# Density, volume per atom and maximum zone-centre phonon frequency without LO shift of crystals of space group Cmmm that contain oxygen

The table below lists the density, volume per atom and maximum zone-centre phonon frequency without LO shift of 10 crystals of space group Cmmm that contain oxygen, calculated with SevenNet-0+D3(BJ) in SevenNet 0.13.0.

```
crystal     density (g/cm³)  volume per atom (Å³)  max. phonon at Γ, no LO shift (cm⁻¹)
HfGeO4                7.900                11.040                                 784.8
GePbO4                8.028                11.853                                 709.3
HfTi2Pb3O9            8.889                12.950                                 803.0
SrCaZr2O6             4.894                13.779                                 762.2
La2TaAlO7             6.394                14.113                                 750.9
La2LuTaO7             7.803                14.427                                 716.3
Ca2Cl2O               2.770                20.031                                 453.3
Sr2Cl2O               3.680                23.654                                 401.7
Sr2Br2O               4.418                26.387                                 369.6
Sr2I2O                4.917                30.059                                 343.2
```

In general, where the volume per atom is larger, the density is lower, with some exceptions. Sr2I2O does not fit this tendency. Its volume per atom is larger than that of Ca2Cl2O (30.059 Å³ against 20.031 Å³), yet its density is higher (4.917 g/cm³ against 2.770 g/cm³). Why is Sr2I2O denser than Ca2Cl2O when its atoms have more room? Its average atomic mass is higher, 89.01 u against 33.41 u. Density equals mean atomic mass divided by volume per atom, so the heavier atoms are enough to give Sr2I2O the higher value. In the series Sr2Cl2O 3.680 g/cm³, Sr2Br2O 4.418 g/cm³, Sr2I2O 4.917 g/cm³, only one element changes, moving down its group, and the density goes up at every step. Averaged over the 4 crystals that contain strontium, the density is 4.477 g/cm³. For the rest it is 6.964 g/cm³.